Films that contain silicon, with band gap, ionisation energy and electron affinity

Each of the 15 films that contain silicon in this table has its band gap, ionisation energy and electron affinity given, calculated with PBE0@PBE in GPAW. Structure relaxation was done separately, with PBEsol.

| crystal | crystal structure | film | band gap (eV) | ionisation energy (eV) | electron affinity (eV) |
|---|---|---|---|---|---|
| SiCO4(110) | C222_1 | 13.3 Å | 6.0 | 10.437 | 4.5 |
| SiTe2(110) | I-42d | 15.5 Å | 2.2 | 6.212 | 4.0 |
| LaTaSi2O8(100) | I-4m2 | 3.4 Å | 4.5 | 8.342 | 3.8 |
| SiO2(0001) | P3_221 | 10.9 Å | 6.5 | 10.155 | 3.7 |
| Hf3SiO8(100) | Cmmm | 9.9 Å | 4.5 | 8.081 | 3.6 |
| Si3N4(0001) | P6_3/m | 5.8 Å | 4.5 | 7.459 | 3.0 |
| Si3Ge2(100) | C2/m | 9.8 Å, H-capped | 2.2 | 5.020 | 2.8 |
| HfSiO4(110) | I4_1/amd | 9.3 Å | 7.1 | 9.569 | 2.5 |
| ZrSiO4(110) | I4_1/amd | 9.4 Å | 7.2 | 9.489 | 2.3 |
| Si3Ge(11-20) | R3m | 3.9 Å, H-capped | 3.5 | 5.810 | 2.3 |
| Si2N2O(110) | Cmc2_1 | 9.4 Å | 5.9 | 8.087 | 2.2 |
| MgSiN2(110) | I-42d | 8.1 Å | 4.6 | 6.617 | 2.1 |
| Lu2Si2O7(110) | C2/m | 15.9 Å | 6.7 | 8.459 | 1.8 |
| Y2Si2O7(110) | C2/m | 10.7 Å | 6.7 | 8.039 | 1.3 |
| KAgSiO3(001) | C2/c | 10.0 Å | 4.3 | 5.434 | 1.1 |

Same band gap within a small margin, 6.0 eV for SiCO4(110) and 5.9 eV for Si2N2O(110), but a clear gap in ionisation energy: 10.437 eV and 8.087 eV. Crystals with a larger band gap mostly have a higher ionisation energy too. SiCO4(110) and ZrSiO4(110) are one counterexample. The band gap of ZrSiO4(110) (7.2 eV) is larger than that of SiCO4(110) (6.0 eV), but the ionisation energy of ZrSiO4(110) (9.489 eV) is lower than that of SiCO4(110) (10.437 eV). Split the table: 10 crystals contain oxygen. Their mean band gap is 5.9 eV, against 3.4 eV for the rest.